Table of Young's modulus, maximum zone-centre phonon frequency without LO shift and formation energy for crystals that contain germanium

The data set covers 13 crystals that contain germanium. For each of them the table gives the Young's modulus, maximum zone-centre phonon frequency without LO shift and formation energy, calculated with PET-MAD-S 1.6 in UPET.

| crystal | Young's modulus (GPa) | max. phonon at Γ, no LO shift (cm⁻¹) | formation energy (eV/atom) |
|---|---|---|---|
| NbRuGe (P-6m2) | 168.2 | 242.9 | -0.402 |
| Ge3SnSe8 (P-4) | 30.3 | 298.1 | -0.329 |
| MoSiGe (I4mm) | 374.1 | 343.4 | -0.255 |
| Ge2Se3S (C2) | 35.6 | 357.4 | -0.337 |
| SiGe (zinc blende) | 118.3 | 411.2 | 0.009 |
| Hf2Ti2Si3Ge (Pm) | 215.5 | 428.0 | -0.770 |
| Ti2V2Si3Ge (Pmm2) | 172.4 | 432.2 | -0.358 |
| W3MoSi7Ge (Pmm2) | 396.2 | 451.2 | -0.286 |
| GePb2C (Pmn2_1) | 71.4 | 459.2 | 0.912 |
| Ge7C (P-43m) | 129.2 | 511.7 | 0.289 |
| GeSnPb2C2 (P3m1) | 41.5 | 539.7 | 1.027 |
| Si3Ge3C (Cm) | 154.0 | 681.7 | 0.225 |
| Si3Ge4Pb2C (R3m) | 51.7 | 748.5 | 0.491 |

I see a tendency for crystals with a higher formation energy to have a higher maximum zone-centre phonon frequency without LO shift too, with some exceptions. This does not hold for Ge3SnSe8 and Hf2Ti2Si3Ge: Ge3SnSe8 has the higher formation energy of the two, -0.329 eV/atom against -0.770 eV/atom, and still the lower maximum zone-centre phonon frequency without LO shift, 298.1 cm⁻¹ against 428.0 cm⁻¹. The formation energy ranges from -0.770 eV/atom for Hf2Ti2Si3Ge up to 1.027 eV/atom for GeSnPb2C2. For the 3 crystals that contain lead, the formation energy averages 0.810 eV/atom, against -0.221 eV/atom for the remaining ones.